# Crystals that contain cobalt: formation energy and mean nearest-neighbour distance

Here we compare formation energy and mean nearest-neighbour distance for 12 crystals that contain cobalt. The values come from calculations with LDA, run in CP2K. Mean atomic mass needs no calculation. The formula alone gives it.

```
crystal	formation energy (eV/atom)	mean nearest-neighbour distance (Å)	mean atomic mass (u)
Al2Co (antifluorite)	-0.3007	2.400	38
Al4CoNi3Si4 (P2_1/m)	-0.4642	2.300	38
CoNi3Si8 (P4/mmm)	-0.4473	2.284	38
CoNi2Si6 (Immm)	-0.4679	2.282	38
MnCoSi (P6_3/mmc)	-0.4228	2.308	47
Al2CoAg (P4/mmm)	-0.3680	2.514	55
MnCoGe (P6_3/mmc)	-0.1847	2.362	62
YCo5 (P6/mmm)	-0.0848	2.441	64
CoGe (P6_3/mmc)	0.2757	2.270	66
CoNi3Ge8 (P4/mmm)	-0.1373	2.409	68
CoTe (NiAs type)	0.0121	2.579	93
CoNi3Sn8 (P4/mmm)	-0.0755	2.634	99
```

Look at mean atomic mass and formation energy side by side. A higher mean atomic mass usually comes with a higher formation energy. Not every crystal fits. MnCoSi has a higher mean atomic mass than Al2Co (47 u against 38 u), but a lower formation energy (−0.4228 eV/atom against −0.3007 eV/atom). CoGe has the highest formation energy in the table, at 0.2757 eV/atom. CoNi2Si6 has the lowest formation energy, at −0.4679 eV/atom.